For 13 crystals of space group Pmma, the mean nearest-neighbour distance, bulk modulus and maximum zone-centre phonon frequency without LO shift were calculated in UPET 0.3.1 with PET-OMat-S, and the table collects the results.

```
crystal   mean nearest-neighbour distance (Å)  bulk modulus (GPa)  max. phonon at Γ, no LO shift (cm⁻¹)
RuWO5                                    1.92               231.9                                 790.4
VWN2                                     2.13               339.4                                 632.2
TaNbN2                                   2.22               337.6                                 644.5
ZrWN2                                    2.23               284.0                                 544.2
Fe3Co                                    2.46               155.6                                 306.9
FeNi2Au                                  2.48               158.5                                 249.5
FeNi2Pt                                  2.50               173.0                                 243.8
Pd2SiGe                                  2.56               135.0                                 286.0
ZrTaCu2                                  2.59               141.8                                 260.4
Ni3AuSn4                                 2.61                99.3                                 237.1
ZrNbCu2                                  2.62               132.0                                 254.7
ZrHfCu2                                  2.65               120.3                                 224.8
ZrTiGe2                                  2.72               110.9                                 276.6
```

Where the bulk modulus was higher, the mean nearest-neighbour distance was usually smaller. A counterexample was TaNbN2 compared with RuWO5. Its bulk modulus of 337.6 GPa exceeded the 231.9 GPa of RuWO5, but its mean nearest-neighbour distance of 2.22 Å was larger than the 1.92 Å of RuWO5. Another pair that did not follow the tendency was FeNi2Pt and Fe3Co. FeNi2Pt had the higher bulk modulus (173.0 GPa versus 155.6 GPa), but its mean nearest-neighbour distance was larger, at 2.50 Å against 2.46 Å. The lowest bulk modulus in the table belonged to Ni3AuSn4 (99.3 GPa), the highest to VWN2 (339.4 GPa). For the crystals that contain nitrogen, 3 in all, the mean bulk modulus came to 320.3 GPa. The others averaged 145.8 GPa.